The values in this table are calculated band gap and formation energy for 8 crystals that contain cadmium, obtained with r2SCAN as implemented in GPAW 26.7.0. The mean atomic mass is not a calculated result but follows from the formula.

| crystal | structure | band gap (eV) | formation energy (eV/atom) | mean atomic mass (u) |
|---|---|---|---|---|
| CsRbCd2Br6 | Fm-3m | 1.429 | -1.57 | 92.3 |
| ZnCd7Se8 | P3m1 | 1.082 | -0.75 | 92.8 |
| CdPb3Te4 | C2/m | 0.562 | -0.47 | 155.6 |
| ZnCd6Hg3Te8Se2 | C2 | 0.555 | -0.49 | 126.0 |
| Cd4TeSe3 | P3m1 | 0.548 | -0.69 | 101.8 |
| CdSiSbN | P3m1 | 0.000 | 0.04 | 69.1 |
| CdPb2Te2Se | I4mm | 0.000 | -0.50 | 143.5 |
| CdHgAs4 | P222_1 | 0.000 | -0.07 | 102.1 |

The formation energy is highest for CdSiSbN (0.04 eV/atom) and lowest for CsRbCd2Br6 (-1.57 eV/atom). Where the band gap is larger, the formation energy is mostly lower. CdPb3Te4 departs from this pattern relative to Cd4TeSe3. Its band gap is larger, 0.562 eV against 0.548 eV, while its formation energy is higher, -0.47 eV/atom against -0.69 eV/atom.